# Computed electron affinity, ionisation energy and band gap for films that contain lead

The table lists the electron affinity, ionisation energy and band gap of 9 films that contain lead, calculated with LDA in VASP. A relaxation with PBEsol precedes these calculations and supplies the crystal structures.

```
crystal         crystal structure                    film  electron affinity (eV)  ionisation energy (eV)  band gap (eV)
SiGe2Pb(11-20)               P3m1                  10.4 Å                     4.6                    4.82            0.2
PbSnS2(10-10)                R-3m                   7.1 Å                     4.5                    5.17            0.7
Pb3SeS2(010)                 Immm                  12.0 Å                     3.7                    4.65            1.0
Pb2SeS(11-20)                P3m1                   4.2 Å                     3.8                    4.99            1.2
CaPbS2(11-20)                R-3m                   8.1 Å                     2.9                    4.67            1.8
PbI2(001)                  rutile                   4.7 Å                     3.8                    6.30            2.5
SnPbF4(001)                     –  8 Å, Sn at the surface                     2.9                    6.63            3.7
PbF2(001)                       –  8 Å, Pb at the surface                     2.4                    6.73            4.3
SrPbF4(001)                     –  8 Å, Sr at the surface                     2.2                    6.61            4.4
```

Where the band gap is larger, the electron affinity is mostly smaller. Counter to this tendency, the electron affinity of PbI2(001) (3.8 eV) is larger than that of Pb3SeS2(010) (3.7 eV), even though the band gap of PbI2(001) is larger (2.5 eV vs 1.0 eV). The band gap ranges from 0.2 eV for SiGe2Pb(11-20) to 4.4 eV for SrPbF4(001).